### Electron affinity and ionisation energy in films that contain oxygen

I calculated the electron affinity and ionisation energy of 12 films that contain oxygen with PBE, using GPAW, and the table lists the results. The structures used here had been relaxed beforehand with PBEsol, not with the method of the calculations themselves.

```
crystal           crystal structure                    film  electron affinity (eV)  ionisation energy (eV)
PbO2(100)                      Pbcn                   7.6 Å                   7.085                   7.550
GeSnO4(100)                    Cmmm                   9.7 Å                   7.067                   7.627
Ti2SO3(001)                       –   9 Å, S at the surface                   5.155                   7.172
Zn3CdO4(010)                     Cm                   6.6 Å                   4.824                   5.999
Ta3P3S2O13(100)                   –  10 Å, S at the surface                   4.762                   6.071
TiO2(100)                    rutile                   4.6 Å                   4.752                   7.954
CdSO4(100)                   Pmn2_1                  13.0 Å                   4.537                   7.456
ScGa2InO6(10-10)              P-3m1                   8.6 Å                   4.537                   6.418
Hf3Ti2O10(100)                    –  9 Å, Ti at the surface                   4.256                   5.832
ZnO(001)                  rock salt                  10.7 Å                   4.254                   5.073
LiInO2(001)                I4_1/amd                   9.3 Å                   4.059                   5.208
MgO(110)                  rock salt                  13.4 Å                   2.452                   4.628
```

Where one crystal has a larger electron affinity than another, its ionisation energy is usually higher too. Zn3CdO4(010) has a larger electron affinity than CdSO4(100) (4.824 eV against 4.537 eV), yet its ionisation energy is lower: 5.999 eV against 7.456 eV. I find the largest electron affinity for PbO2(100) and the smallest for MgO(110), at 7.085 eV and 2.452 eV respectively. A near match in electron affinity (4.762 eV for Ta3P3S2O13(100), 4.752 eV for TiO2(100)) does not bring a match in ionisation energy, which is 6.071 eV and 7.954 eV respectively.